The following table gives calculated values for the band gaps of 7 crystals that contain phosphorus. The calculations were carried out in PySCF 2.15.1 with PBE+D3(BJ). These calculations start from crystal structures that had been relaxed with r2SCAN. Only the mean atomic mass is not a calculated quantity here, as it follows from the formula.

| crystal | band gap (eV) | mean atomic mass (u) |
|---|---|---|
| K4Ag2AsP (C2/m) | 1.264 | 59.75 |
| K2AgP (Cmcm) | 1.260 | 54.26 |
| InP (wurtzite) | 0.613 | 72.90 |
| CaCd2P2 (P-3m1) | 0.859 | 65.37 |
| AlP (wurtzite) | 1.996 | 28.98 |
| GaP (wurtzite) | 1.368 | 50.35 |
| K4Ag2AsP (Amm2) | 1.261 | 59.75 |

In most cases, a crystal whose mean atomic mass is higher has a band gap that is smaller. The tendency does not hold for every pair. Compare K4Ag2AsP (C2/m) and K2AgP: K4Ag2AsP (C2/m) has the higher mean atomic mass (59.75 u against 54.26 u), while its band gap is larger (1.264 eV against 1.260 eV).